**Surface energy and electron affinity for a set of films with (11-20) faces that contain arsenic**

Here you find 14 films with (11-20) faces that contain arsenic. For each of them, the surface energy and electron affinity were calculated with r2SCAN in GPAW 26.7.0, and the table shows the results.

| crystal | crystal structure | film | surface energy (J/m²) | electron affinity (eV) |
|---|---|---|---|---|
| Sr2Au2AsP(11-20) | P-6m2 | 4.4 Å | 0.8 | 2.8 |
| CsAsF6(11-20) | R-3 | 11.1 Å | 0.1 | 3.2 |
| SrAgAs(11-20) | P6_3/mmc | 8.9 Å | 0.9 | 3.3 |
| RbAsF6(11-20) | R-3 | 7.6 Å | 0.1 | 3.3 |
| AlGa2As3(11-20) | P3m1 | 4.0 Å | 0.6 | 3.6 |
| Al3SbAs2(11-20) | P3m1 | 4.1 Å | 0.6 | 3.6 |
| GaAlAs2(11-20) | R3m | 4.0 Å | 0.6 | 3.6 |
| Al4SbAs2P(11-20) | P3m1 | 10.2 Å | 0.7 | 3.8 |
| AlGaInAs3(11-20) | P3m1 | 8.3 Å | 0.7 | 3.9 |
| CdSnAs2(11-20) | R-3m | 4.0 Å | 0.3 | 3.9 |
| Al3BiSbAs(11-20) | P3m1 | 8.6 Å | 0.5 | 4.0 |
| Ga2SbAs(11-20) | P3m1 | 6.2 Å | 0.5 | 4.5 |
| AlInAs2(11-20) | R3m | 6.3 Å | 0.7 | 4.7 |
| CuGeAsSe(11-20) | R3m | 7.9 Å | 0.5 | 4.8 |

With 4.8 eV, the electron affinity of CuGeAsSe(11-20) is the largest in this table. The electron affinity of Sr2Au2AsP(11-20), 2.8 eV, is the smallest. For these crystals, knowing the surface energy tells you little about the electron affinity.